**Table of densities of states near the Fermi level for crystals that contain phosphorus**

We calculate the densities of states near the Fermi level of 12 crystals that contain phosphorus with r2SCAN+rVV10, using VASP 6.6.1, and collect the results in the table below. All calculations use geometries relaxed beforehand with rev-vdW-DF2. Unlike the other columns, the mean atomic mass comes from the chemical formula, not from a calculation.

```
crystal,structure,mean atomic mass (u),DOS within 0.2 eV of the Fermi level (states/eV per atom)
AlBP2,C2/m,24.9,0.2
MnPTe3,R-3,93.7,0.8
NbPF,P-6m2,47.6,0.4
NbWP2Br2,P-6m2,83.1,0.7
W2SbP2,P6_3/mmc,110.3,0.6
WPH,P-6m2,71.9,0.3
ZnCdPBr,R3m,72.2,0.1
Ga4P,P-43m,62.0,0.3
CrPCl,P-6m2,39.5,0.8
Cr2SbP2,P6_3/mmc,57.5,0.9
CdPbPCl,P3m1,96.5,0.2
RuPI,P-6m2,86.3,1.1
```

In this table the mean atomic mass does not follow the density of states near the Fermi level in any clear way. RuPI has the highest density of states near the Fermi level in the table, 1.1 states/eV per atom, and ZnCdPBr has the lowest, 0.1 states/eV per atom.

These calculations do not tell us whether all of these crystals can be made. Some of them exist only on paper.